The table below lists the elastic constant C33, elastic constant C13 and density of 8 crystals that contain iodine, all calculated with LDA in VASP.

| crystal | structure | C33 (GPa) | C13 (GPa) | density (g/cm³) |
|---|---|---|---|---|
| CsKHI | P4mm | 22 | 7.0 | 3.178 |
| Cs2SnPbI6 | P4/m | 51 | 12.0 | 5.097 |
| Rb3ICl2 | P-6m2 | 37 | 13.8 | 3.473 |
| Cs2ICl | R-3m | 19 | 14.2 | 3.989 |
| Na3ICl2 | P-6m2 | 57 | 14.4 | 3.057 |
| CsBa2PI2 | P-6m2 | 50 | 16.9 | 4.732 |
| Ca2AsI | R-3m | 57 | 22.6 | 4.108 |
| Ca2PI | R-3m | 63 | 23.9 | 3.611 |

Cs2SnPbI6 stands out with the highest density in the table (5.097 g/cm³), and Na3ICl2 has the lowest density (3.057 g/cm³). In this table, the elastic constant C13 and the density show no clear relation to each other. A nearly equal elastic constant C13, 14.2 GPa for Cs2ICl and 14.4 GPa for Na3ICl2, does not mean a similar density: here it is 3.989 g/cm³ against 3.057 g/cm³. Splitting the table helps here: crystals that contain caesium (4 of them) average 4.249 g/cm³ in density, the remaining ones 3.562 g/cm³. Measured volumes are usually slightly larger than those from LDA, so measured densities tend to be slightly lower.